**Table of density, band gap and mean nearest-neighbour distance for crystals that contain strontium**

The table below lists the density, band gap and mean nearest-neighbour distance of 13 crystals that contain strontium, as I calculated them with vdW-DF-cx in SIESTA. The column with the mean atomic mass is taken from the formula, not from the calculations.

```
crystal,density (g/cm³),band gap (eV),mean atomic mass (u),mean nearest-neighbour distance (Å)
Sr2PH (P3m1),2.98,1.67,52,2.6941
SrGa2Se4 (Cccm),4.77,1.79,78,2.5588
SrTiO3 (cubic perovskite),5.10,1.83,37,2.1162
Sr2TiNbO6 (P4/mmm),5.47,0.00,41,2.1269
BaSrTi2O6 (Pm),5.60,1.92,42,2.0810
SrCaSn2O6 (I-42m),5.79,1.66,46,2.1661
SrNbO3 (cubic perovskite),5.80,0.00,46,2.1817
BaSrZr2O6 (Imm2),5.81,3.41,50,2.2025
SrCuSb (P6_3/mmc),5.97,0.00,91,2.8641
SrCaSnPbO6 (I-4),6.52,0.60,55,2.1821
SrNi2Ge2 (I4/mmm),6.67,0.00,70,2.5398
SrNb2PbO6 (P4/mmm),7.23,0.00,58,2.1833
BaSrHf2O6 (P4/mmm),7.93,3.59,68,2.2329
```

Crystals with a larger mean nearest-neighbour distance mostly have a higher mean atomic mass as well. I note Sr2PH and BaSrHf2O6 as one departure from the rule. The mean nearest-neighbour distance of Sr2PH (2.6941 Å) is larger than that of BaSrHf2O6 (2.2329 Å), and still its mean atomic mass, 52 u, is lower than 68 u. In this table the largest mean nearest-neighbour distance belongs to SrCuSb, with 2.8641 Å, and the smallest mean nearest-neighbour distance to BaSrTi2O6, with 2.0810 Å.